Calculated density, minimum direct gap and mean nearest-neighbour distance of crystals that contain boron

This table contains calculated density, minimum direct gap and mean nearest-neighbour distance for 14 crystals that contain boron. Method: PBEsol. Program: VASP.

| crystal | density (g/cm³) | minimum direct gap (eV) | mean nearest-neighbour distance (Å) |
|---|---|---|---|
| B2CS (I-42d) | 3.13 | 1.179 | 1.7189 |
| Al3BN4 (C2/m) | 3.27 | 3.140 | 1.7041 |
| Sc3BN4 (P3m1) | 3.39 | 2.397 | 1.8879 |
| Ga2B3P5 (Imm2) | 3.73 | 0.601 | 2.0507 |
| LuBS3 (R-3c) | 4.59 | 2.353 | 1.9839 |
| AlB3As4 (P-43m) | 4.69 | 0.778 | 2.1569 |
| GaB2N3 (P3m1) | 4.85 | 2.156 | 1.5940 |
| Al2Ga3BN6 (Cm) | 4.91 | 2.966 | 1.7960 |
| GaBO3 (R-3c) | 4.95 | 4.160 | 1.5051 |
| K3Ta2NbB2O12 (Amm2) | 4.97 | 2.508 | 1.8414 |
| YGaBN3 (P3m1) | 5.12 | 1.749 | 1.8114 |
| MgHfB2O6 (R-3) | 5.47 | 5.073 | 1.5269 |
| Y6ScBN8 (P2/m) | 5.59 | 0.183 | 2.2649 |
| In3BN4 (R-3m) | 7.92 | 0.536 | 2.1742 |

The largest mean nearest-neighbour distance in the table belongs to Y6ScBN8 (2.2649 Å), the smallest mean nearest-neighbour distance to GaBO3 (1.5051 Å). The table shows a tendency for the mean nearest-neighbour distance to be smaller in crystals whose minimum direct gap is larger. The tendency does not hold in every case. Compare Sc3BN4 and B2CS: the former has the larger minimum direct gap (2.397 eV against 1.179 eV), but its mean nearest-neighbour distance is larger (1.8879 Å against 1.7189 Å).